Computed mean nearest-neighbour distance, density and band gap, crystals that contain chlorine

Below are calculated values of mean nearest-neighbour distance, density and band gap for 10 crystals that contain chlorine. All calculations used r2SCAN in VASP.

| crystal | structure | mean nearest-neighbour distance (Å) | density (g/cm³) | band gap (eV) |
|---|---|---|---|---|
| Rb2Au2I3Cl3 | P1 | 2.63 | 4.8 | 0.4 |
| LuYCl5F | I4mm | 2.42 | 3.0 | 4.5 |
| CsRbIn2Cl6 | F-43m | 2.84 | 3.3 | 1.7 |
| Rb2KAsClF5 | I4mm | 2.31 | 2.7 | 4.9 |
| Pt2Sb2PCl | P2_1 | 2.51 | 9.3 | 0.0 |
| Cs2SnCl6 | Fm-3m | 2.73 | 3.5 | 3.2 |
| NaLiCl2 | P4/mmm | 2.69 | 2.1 | 6.5 |
| Cs3ScCl6 | Fm-3m | 2.88 | 2.9 | 4.7 |
| TaClO2 | P4/mmm | 2.07 | 5.6 | 1.6 |
| SnPbCl2F2 | P4mm | 2.67 | 6.0 | 2.9 |

Sorting by band gap shows a tendency: a larger band gap is usually paired with a lower density. SnPbCl2F2 departs from the tendency relative to Rb2Au2I3Cl3: a larger band gap (2.9 eV against 0.4 eV) with a higher density (6.0 g/cm³ against 4.8 g/cm³). NaLiCl2 has the largest band gap in the table, 6.5 eV, and Pt2Sb2PCl the smallest, 0.0 eV.